# Table of band gaps for crystals of space group I-42m

Here are 16 crystals of space group I-42m with their band gaps, calculated with HSE06 using the unnamed code. These calculations start from structures that had already been relaxed with r2SCAN. As for the mean atomic mass, that is taken from the formula rather than calculated.

```
crystal,mean atomic mass (u),band gap (eV)
CdCu2SnSe4,84,0.6
ZnAu2SnTe4,136,0.0
MgCu2SiS4,38,3.0
CdAg2SnTe4,120,0.6
LaYGa2O6,46,5.1
SrLaZr2O6,50,0.0
HfZnAu2S4,96,2.0
HfZnGa2N4,55,3.4
Cu3SbTe4,103,0.0
Be2GaCuS4,35,3.4
BaNa2SiSe4,66,3.2
CdAg2GeTe4,114,0.5
CdCu2SiS4,49,2.3
ZnAu2GeS4,83,0.7
Li3PS4,23,4.0
CdAg2SiTe4,108,1.1
```

With one element moving down its group, as in CdAg2SiTe4 1.1 eV, CdAg2GeTe4 0.5 eV, CdAg2SnTe4 0.6 eV, the band gap changes direction along the way. Where the band gap is larger, the mean atomic mass tends to be lower.

Against this, CdAg2SiTe4 has a larger band gap than SrLaZr2O6 (1.1 eV against 0.0 eV), while its mean atomic mass is higher: 108 u against 50 u. The 3 crystals that contain gallium have a mean band gap of 4.0 eV, and the others one of 1.4 eV.